Calculated minimum optical phonon frequency, maximum zone-centre phonon frequency without LO shift, band gap and lattice parameter a of crystals with the half-Heusler structure that contain arsenic

The table below lists the minimum optical phonon frequency, maximum zone-centre phonon frequency without LO shift, band gap and lattice parameter a of 6 crystals with the half-Heusler structure that contain arsenic, as calculated with LDA in GPAW 26.7.0.

| crystal | min. optical phonon at Γ (cm⁻¹) | max. phonon at Γ, no LO shift (cm⁻¹) | band gap (eV) | a (Å) |
|---|---|---|---|---|
| MgNiAs | 183 | 296.80 | 0.00 | 5.6577 |
| TiCoAs | 266 | 300.65 | 1.39 | 5.4940 |
| TiRhAs | 224 | 265.15 | 0.79 | 5.7882 |
| ZrRhAs | 199 | 232.85 | 1.36 | 5.9950 |
| HfRhAs | 182 | 220.72 | 0.50 | 5.9750 |
| LiZnAs | 189 | 342.06 | 0.76 | 5.8030 |

In general, the larger the band gap, the higher the minimum optical phonon frequency, with some exceptions. The comparison of ZrRhAs with TiRhAs runs against this tendency. Although the band gap of ZrRhAs is larger, at 1.36 eV compared with 0.79 eV, its minimum optical phonon frequency of 199 cm⁻¹ is lower than the 224 cm⁻¹ of TiRhAs.